**Calculated formation energy, band gap, mean nearest-neighbour distance and density of states near the Fermi level across crystals of space group R3**

The formation energy, band gap, mean nearest-neighbour distance and density of states near the Fermi level of 8 crystals of space group R3 fill the table below. None of these numbers is measured. VASP computes them all with r2SCAN.

| crystal | formation energy (eV/atom) | band gap (eV) | mean nearest-neighbour distance (Å) | DOS within 0.2 eV of the Fermi level (states/eV per atom) |
|---|---|---|---|---|
| Si7Ge | 0.20 | 0.0 | 2.3552 | 0.06 |
| Be4CdAu3 | -0.02 | 0.0 | 2.4516 | 0.20 |
| FeRuBi2O6 | -1.28 | 0.0 | 2.0791 | 0.36 |
| Au4SnSb | 0.05 | 0.0 | 2.8614 | 0.37 |
| Fe3TeO6 | -1.33 | 0.0 | 1.9904 | 0.78 |
| Co3PdSi3Ge | -0.29 | 0.0 | 2.3404 | 0.42 |
| Co3NiSi4 | -0.49 | 0.0 | 2.3029 | 0.38 |
| Pd3PtSi4 | -0.32 | 0.0 | 2.4798 | 0.32 |

Where the mean nearest-neighbour distance is larger, the formation energy tends to be higher too. Compare Pd3PtSi4 with Si7Ge. The mean nearest-neighbour distance is larger for Pd3PtSi4, 2.4798 Å against 2.3552 Å, and still the formation energy of Pd3PtSi4 is lower: -0.32 eV/atom against 0.20 eV/atom.